Density and mean nearest-neighbour distance of crystals that contain tin

Here we turn to 16 crystals that contain tin. Their density and mean nearest-neighbour distance, as calculated with PBEsol in VASP, are listed in the table that follows. Unlike the other columns, the mean atomic mass is not calculated but simply read off from the formula.

```
crystal            mean atomic mass (u)  density (g/cm³)  mean nearest-neighbour distance (Å)
In4Cu5Sn (Cm)                        90            8.458                               2.6120
Ti2MoSnS8 (C2/m)                     47            3.955                               2.4168
Sn6O (P-31c)                        104            7.465                               2.4852
GeSnSe2 (R-3m)                       87            6.082                               2.8445
Cs2SnI5Cl (I4mm)                    117            4.662                               3.0348
HfTi2SnO8 (P3m1)                     43            2.699                               1.8229
K2SnF6 (P-3)                         35            3.679                               2.1593
SnSiO4 (P4_122)                      35            2.632                               1.7095
HfSnS4 (P2_1/m)                      71            5.813                               2.5572
MgSnSeS (Pmm2)                       64            4.621                               2.6798
Sn4Se3S5 (R3m)                       73            4.946                               2.6077
SiGeSn2Se8 (Imm2)                    81            5.415                               2.5154
Rh6Sn5B2 (P-62m)                     95            9.839                               2.3773
CdCu2SnSe2S2 (P1)                    73            5.389                               2.3554
Ge3Sn3N8 (Pm)                        49            5.730                               1.8951
GeSn5 (F222)                        111            7.249                               2.9255
```

The mean nearest-neighbour distance is largest for Cs2SnI5Cl, where it reaches 3.0348 Å, and smallest for SnSiO4, where it comes to 1.7095 Å. In most cases, a crystal with a larger mean nearest-neighbour distance also has a higher mean atomic mass, though this should be read as a tendency rather than a strict rule. The tendency does not hold for MgSnSeS and Rh6Sn5B2. With a larger mean nearest-neighbour distance (2.6798 Å against 2.3773 Å), MgSnSeS still has a lower mean atomic mass (64 u against 95 u). With 2.4168 Å and 2.3773 Å, Ti2MoSnS8 and Rh6Sn5B2 hardly differ in mean nearest-neighbour distance, and yet the mean atomic mass of Ti2MoSnS8, 47 u, is clearly distinct from that of Rh6Sn5B2, 95 u.